Listed here are 10 point defects in crystals that contain indium with their distance to the site's neighbours and maximum gap near the Fermi level, as calculated with PBE in VASP.

```
crystal     crystal structure                             defect  mean distance to neighbours (Å)  max. gap near the Fermi level (eV)
AlGaInN3                 P3m1          B-doped, cell of 24 atoms                            1.735                                 0.7
In2O3                    R-3c                             25% Ga                            2.057                                 1.1
GaInO2                      –                      25% Cd, sheet                            2.105                                 0.4
Al3Ga2InN6               P3m1         Sn-doped, cell of 36 atoms                            2.110                                 0.6
Sc5In2N7                 R-3m                             20% Ti                            2.195                                 0.2
Sc2GaInN4                P2/m         Sn-doped, cell of 32 atoms                            2.266                                 1.6
Al2InN3                  P3m1         Cd-doped, cell of 36 atoms                            2.268                                 1.0
Y6ScInN8                 C2/m         Zr-doped, cell of 32 atoms                            2.328                                 0.5
AlGaIn2P4                 R3m         Hg-doped, cell of 32 atoms                            2.562                                 0.6
GaInSe2                     –  Cd-doped, sheet, cell of 36 atoms                            2.654                                 0.9
```

The largest maximum gap near the Fermi level in the table belongs to Sn-doped Sc2GaInN4 (1.6 eV), the smallest to Sc5In2N7 with 20% Ti (0.2 eV). I find no clear connection between maximum gap near the Fermi level and distance to the site's neighbours among these crystals.